## Crystals that contain germanium compared by degree of spin polarisation near the Fermi level, maximum atomic spin moment and density of states near the Fermi level

For a first look at crystals that contain germanium, the table shows the degree of spin polarisation near the Fermi level, maximum atomic spin moment and density of states near the Fermi level of 9 of them, as calculated with RPBE in VASP. Before these calculations, the crystal structures had been relaxed with a different method, PBE. You do not need a calculation for the mean atomic mass: it comes straight from the formula.

| crystal | structure | mean atomic mass (u) | degree of spin polarisation (%) | max. spin moment of an atom (μB) | DOS within 0.2 eV of the Fermi level (states/eV per atom) |
|---|---|---|---|---|---|
| Ru6SiGe | P4/mmm | 88.39 | 7.83 | 0.3 | 1.7 |
| HfFe5Ge2Sn2 | Cm | 84.04 | 28.57 | 2.5 | 0.7 |
| FeGe3Te2SeS | Pm | 80.00 | 89.96 | 3.3 | 0.3 |
| MnFe5Ge2Sn2 | Cm | 71.68 | 4.77 | 2.3 | 0.5 |
| MnGaGe | P4/nmm | 65.76 | 10.46 | 2.2 | 0.5 |
| Co6SiGe | P4/mmm | 56.79 | 74.99 | 1.1 | 1.5 |
| Fe6SiGe | P4/mmm | 54.47 | 58.88 | 2.2 | 0.7 |
| Mn6SiGe | P4/mmm | 53.79 | 47.38 | 1.9 | 1.1 |
| MgMnGe | P4/nmm | 50.62 | 30.24 | 2.2 | 0.6 |

The largest maximum atomic spin moment belongs to FeGe3Te2SeS (3.3 μB), and the smallest to Ru6SiGe (0.3 μB). As a general tendency, the density of states near the Fermi level is lower where the maximum atomic spin moment is larger. The trend is not followed by HfFe5Ge2Sn2 and MnGaGe. The maximum atomic spin moment of HfFe5Ge2Sn2 is larger (2.5 μB, against 2.2 μB for MnGaGe), while the density of states near the Fermi level of HfFe5Ge2Sn2, at 0.7 states/eV per atom, is higher than the 0.5 states/eV per atom of MnGaGe. The crystals that contain silicon, 4 in all, have a mean maximum atomic spin moment of 1.4 μB, while the other crystals have a mean of 2.5 μB.

Keep in mind that calculations like these don't tell us whether all of these crystals can actually be made. Some of them exist only on paper.